The effective electron mass, lattice parameter a and effective hole mass in this table come from LDA calculations in GPAW and cover 8 crystals of space group P-43m that contain phosphorus. Mean atomic masses are not from the calculations but from the formulas.

| crystal | mean atomic mass (u) | electron mass (mₑ) | a (Å) | hole mass (mₑ) |
|---|---|---|---|---|
| Al3InP4 | 40.0 | 0.46 | 5.527 | 0.36 |
| Al3GaP4 | 34.3 | 0.45 | 5.436 | 0.31 |
| Al4AsP3 | 34.5 | 0.29 | 5.486 | 0.31 |
| AlB3P4 | 22.9 | 0.33 | 4.754 | 0.30 |
| Al4As3P | 45.5 | 0.30 | 5.585 | 0.26 |
| AlGa3P4 | 45.0 | 0.31 | 5.436 | 0.24 |
| Ga4AsP3 | 55.8 | 0.27 | 5.483 | 0.17 |
| Ga4As3P | 66.8 | 0.05 | 5.582 | 0.11 |

On the whole, mean atomic mass rises with lattice parameter a in this table, with some exceptions. One case against the trend: for Al3InP4 the lattice parameter a is 5.527 Å and the mean atomic mass is 40.0 u, for Ga4AsP3 the lattice parameter a is 5.483 Å and the mean atomic mass is 55.8 u. The larger lattice parameter a here comes with the lower mean atomic mass.